## Crystals that contain niobium: calculated maximum atomic spin moment and volume per atom

Here we compare 11 crystals that contain niobium in terms of their maximum atomic spin moment and volume per atom. The values were computed with PBE, using VASP. Unlike the other columns, the mean atomic mass is not calculated but read off from the formula.

<table>
<tr><th>crystal</th><th>max. spin moment of an atom (μB)</th><th>mean atomic mass (u)</th><th>volume per atom (Å³)</th></tr>
<tr><td>Nb13Mn8Al9 (R3m)</td><td>0.00</td><td>63</td><td>15.39</td></tr>
<tr><td>Nb5Ni4Si4 (I4/m)</td><td>0.00</td><td>62</td><td>14.12</td></tr>
<tr><td>Nb8V2Ge7 (P-31m)</td><td>0.00</td><td>80</td><td>16.41</td></tr>
<tr><td>Nb3GaCo2 (Fd-3m)</td><td>0.00</td><td>78</td><td>14.99</td></tr>
<tr><td>Nb3Co20C6 (Fm-3m)</td><td>1.00</td><td>53</td><td>9.84</td></tr>
<tr><td>ZrNb2Co9 (I4/mmm)</td><td>1.07</td><td>67</td><td>12.64</td></tr>
<tr><td>Nb4Cr2Ge5 (Ibam)</td><td>1.46</td><td>76</td><td>15.67</td></tr>
<tr><td>Nb3Fe20B6 (Fm-3m)</td><td>1.99</td><td>50</td><td>10.56</td></tr>
<tr><td>NbGaFe (Pnma)</td><td>2.05</td><td>73</td><td>14.89</td></tr>
<tr><td>Nb2Fe21C6 (Fm-3m)</td><td>2.47</td><td>49</td><td>10.08</td></tr>
<tr><td>Li3NbFe3O8 (R-3m)</td><td>3.87</td><td>27</td><td>10.43</td></tr>
</table>

Of the crystals in the table, Nb8V2Ge7 has the largest volume per atom, at 16.41 Å³, and Nb3Co20C6 the smallest, at 9.84 Å³. There is a general tendency for the volume per atom to be larger where the mean atomic mass is higher. The tendency breaks down for Nb3Co20C6 and Li3NbFe3O8: Nb3Co20C6 has the higher mean atomic mass of the two (53 u against 27 u), yet its volume per atom (9.84 Å³) is smaller than that of Li3NbFe3O8 (10.43 Å³). A useful split is between the 4 crystals that contain iron and the others. The mean volume per atom is 11.49 Å³ for the former and 14.15 Å³ for the latter.